Calculated shear modulus, longitudinal speed of sound and Debye temperature of crystals that contain carbon

Using UPET, the shear modulus, longitudinal speed of sound and Debye temperature of 9 crystals that contain carbon were calculated with PET-OMat-S. The results are set out in the table below.

| crystal | structure | shear modulus (GPa) | longitudinal speed of sound (km/s) | elastic Debye temperature (K) |
|---|---|---|---|---|
| Ti2MoSiC2 | P-6m2 | 124.72 | 8.1 | 679.52 |
| ReBC | P6_3mc | 176.53 | 6.7 | 589.07 |
| TiTa3NbC5 | Imm2 | 175.30 | 6.9 | 588.42 |
| TaVWC2 | R3m | 137.30 | 6.0 | 484.00 |
| TaSi5C6 | P3m1 | 129.45 | 8.8 | 764.64 |
| MgGaB2C2 | Pmm2 | 57.15 | 7.2 | 600.09 |
| Si7GeSn2C2 | Cm | 45.76 | 6.1 | 426.47 |
| Zr5C2N3 | C2/m | 152.46 | 7.9 | 666.28 |
| GePb3C2 | Cm | 29.80 | 3.4 | 217.10 |

Crystals with a higher longitudinal speed of sound mostly have a higher Debye temperature as well. Not every pair fits, however. For TiTa3NbC5 and ReBC the longitudinal speed of sound is 6.9 km/s and 6.7 km/s, and the Debye temperature is 588.42 K and 589.07 K, so the higher longitudinal speed of sound here goes with the lower Debye temperature. No crystal in the table exceeds TaSi5C6 in longitudinal speed of sound, which reaches 8.8 km/s there, and none falls below GePb3C2, at 3.4 km/s.